## How films that contain oxygen compare in minimum direct gap and electron affinity

VASP calculations at the r2SCAN+D4 level supplied the minimum direct gap and electron affinity of the 10 films that contain oxygen collected here. All geometries had first been relaxed with r2SCAN, a different method from the one used here.

| crystal | crystal structure | film | minimum direct gap (eV) | electron affinity (eV) |
|---|---|---|---|---|
| Li2SiO3(110) | Cmc2_1 | 13.7 Å | 5.33 | 2.010 |
| SiO2(110) | I-42d | 7.1 Å | 4.33 | 4.041 |
| NaHO(010) | P2_1/m | 6.7 Å | 3.39 | 1.109 |
| MgO(110) | rock salt | 14.9 Å | 2.72 | 2.108 |
| MgSb2O6(100) | P4_2/mnm | 7.0 Å | 2.37 | 6.188 |
| LaSO(110) | Cmce | 10.7 Å | 2.34 | 1.599 |
| LiInSi2O6(001) | C2/c | 5.1 Å | 1.83 | 4.397 |
| LaCuSeO(100) | P4/nmm | 8.0 Å | 1.77 | 1.878 |
| Cs2O(11-20) | R-3m | 8.3 Å | 1.11 | 0.966 |
| Au2O3(010) | Fdd2 | 12.8 Å | 0.49 | 6.281 |

At the top stands Au2O3(010), whose electron affinity of 6.281 eV is the largest in the table. At the other end lies Cs2O(11-20), at 0.966 eV. There is no obvious trend linking minimum direct gap to electron affinity among these crystals. MgSb2O6(100) and LaSO(110) have nearly the same minimum direct gap, 2.37 eV and 2.34 eV, yet their electron affinities differ clearly: 6.188 eV against 1.599 eV.